### Crystals of two elements: calculated volume per atom and density

Calculations with BEEF-vdW in VASP provided the volume per atom and density of the 17 crystals of two elements listed here. Unlike the other columns, the mean atomic mass requires no calculation beyond the formula.

```json
[
  {"crystal": "BN", "structure": "R3m", "mean atomic mass (u)": 12.41, "volume per atom (Å³)": 9.9, "density (g/cm³)": 2.09},
  {"crystal": "MgO2", "structure": "Pa-3", "mean atomic mass (u)": 18.77, "volume per atom (Å³)": 9.8, "density (g/cm³)": 3.17},
  {"crystal": "ZnS", "structure": "wurtzite", "mean atomic mass (u)": 48.72, "volume per atom (Å³)": 20.5, "density (g/cm³)": 3.94},
  {"crystal": "GaP", "structure": "zinc blende", "mean atomic mass (u)": 50.35, "volume per atom (Å³)": 21.0, "density (g/cm³)": 3.98},
  {"crystal": "BeTe", "structure": "zinc blende", "mean atomic mass (u)": 68.31, "volume per atom (Å³)": 23.0, "density (g/cm³)": 4.93},
  {"crystal": "FeI2", "structure": "CdI2 type", "mean atomic mass (u)": 103.21, "volume per atom (Å³)": 34.6, "density (g/cm³)": 4.95},
  {"crystal": "GaAs", "structure": "zinc blende", "mean atomic mass (u)": 72.32, "volume per atom (Å³)": 24.1, "density (g/cm³)": 4.97},
  {"crystal": "CaNi2", "structure": "cubic Laves", "mean atomic mass (u)": 52.49, "volume per atom (Å³)": 15.8, "density (g/cm³)": 5.51},
  {"crystal": "CdS", "structure": "rock salt", "mean atomic mass (u)": 72.23, "volume per atom (Å³)": 21.3, "density (g/cm³)": 5.63},
  {"crystal": "LaTe", "structure": "rock salt", "mean atomic mass (u)": 133.25, "volume per atom (Å³)": 34.7, "density (g/cm³)": 6.38},
  {"crystal": "NiO", "structure": "rock salt", "mean atomic mass (u)": 37.35, "volume per atom (Å³)": 9.6, "density (g/cm³)": 6.47},
  {"crystal": "HgTe", "structure": "zinc blende", "mean atomic mass (u)": 164.09, "volume per atom (Å³)": 38.4, "density (g/cm³)": 7.11},
  {"crystal": "PbS", "structure": "rock salt", "mean atomic mass (u)": 119.63, "volume per atom (Å³)": 27.8, "density (g/cm³)": 7.16},
  {"crystal": "PbTe", "structure": "rock salt", "mean atomic mass (u)": 167.40, "volume per atom (Å³)": 36.5, "density (g/cm³)": 7.61},
  {"crystal": "TaSe2", "structure": "CdI2 type", "mean atomic mass (u)": 112.96, "volume per atom (Å³)": 23.7, "density (g/cm³)": 7.90},
  {"crystal": "InPd", "structure": "CsCl type", "mean atomic mass (u)": 110.62, "volume per atom (Å³)": 18.5, "density (g/cm³)": 9.93},
  {"crystal": "Au2Pb", "structure": "cubic Laves", "mean atomic mass (u)": 200.38, "volume per atom (Å³)": 23.1, "density (g/cm³)": 14.40}
]
```

In general, the volume per atom is larger where the mean atomic mass is higher. InPd and BeTe run against this tendency. The mean atomic mass is 110.62 u for InPd and 68.31 u for BeTe, but the volume per atom of InPd, 18.5 Å³, is smaller than that of BeTe, 23.0 Å³.